### Comparison of band gap, entropy at 298 K and Grüneisen parameter across crystals with the half-Heusler structure that contain phosphorus

This table collects the band gap, entropy at 298 K and Grüneisen parameter of 6 crystals with the half-Heusler structure that contain phosphorus. The values come from PBEsol calculations carried out in VASP 6.6.1.

```
crystal	band gap (eV)	entropy at 298 K (J/(K·mol of atoms))	Grüneisen parameter at 300 K
LiMgP	1.40	21.58	1.2
ZrCoP	1.29	24.00	1.6
LiZnP	1.15	24.48	1.3
MgNiP	0.00	27.02	2.2
LiCdP	0.65	29.35	1.3
LiHgP	0.00	33.94	1.6
```

Replacing one element by the next member of its group lowers the band gap at each step: LiZnP 1.15 eV, LiCdP 0.65 eV, LiHgP 0.00 eV. Where the entropy at 298 K is higher, the band gap is mostly smaller. An exception is LiCdP. With a higher entropy at 298 K than MgNiP (29.35 J/(K·mol of atoms) and 27.02 J/(K·mol of atoms)), it has the larger band gap (0.65 eV and 0.00 eV). With PBEsol, calculated band gaps tend to fall below the measured values.